Crystals of two elements: computed density, volume per atom and band gap

Below you find the density, volume per atom and band gap for 13 crystals of two elements. The numbers are calculated values. We used vdW-DF-cx in SIESTA. Unlike the other columns, the mean atomic mass depends only on the formula.

```
crystal     structure  density (g/cm³)  volume per atom (Å³)  mean atomic mass (u)  band gap (eV)
Mg2Si    antifluorite             1.95                  21.8                 25.56           0.31
BaO            P4/nmm             6.43                  19.8                 76.66           3.33
WO2            rutile            10.79                  11.1                 71.95           0.00
SbTe4          P4/mcc             6.63                  31.7                126.43           0.00
YCl3             C2/m             2.69                  30.2                 48.81           4.48
TiO2         P4_2/mnm             4.25                  10.4                 26.62           1.81
VGa            P4/mmm             7.27                  13.8                 60.33           0.00
WTe2         P6_3/mmc             9.57                  25.4                146.35           0.79
FeNi           P4/mmm             8.80                  10.8                 57.27           0.00
ReMo2            Fmmm            13.72                  15.3                126.04           0.00
CoPt3      Cu3Au type            18.78                  14.2                161.04           0.00
SnO2           rutile             6.57                  12.7                 50.24           0.23
ZrSe2        P4_2/nmc             5.78                  23.9                 83.06           0.49
```

Crystals with a higher density tend to have a smaller band gap. Compare BaO with Mg2Si. The density is 6.43 g/cm³ for BaO and 1.95 g/cm³ for Mg2Si. By the tendency, you would expect the opposite of what we find: the band gap of BaO is larger, 3.33 eV against 0.31 eV. The same happens with WTe2 and SbTe4. WTe2 has a higher density than SbTe4 (9.57 g/cm³ vs. 6.63 g/cm³). But the band gap of WTe2 is larger: 0.79 eV vs. 0.00 eV.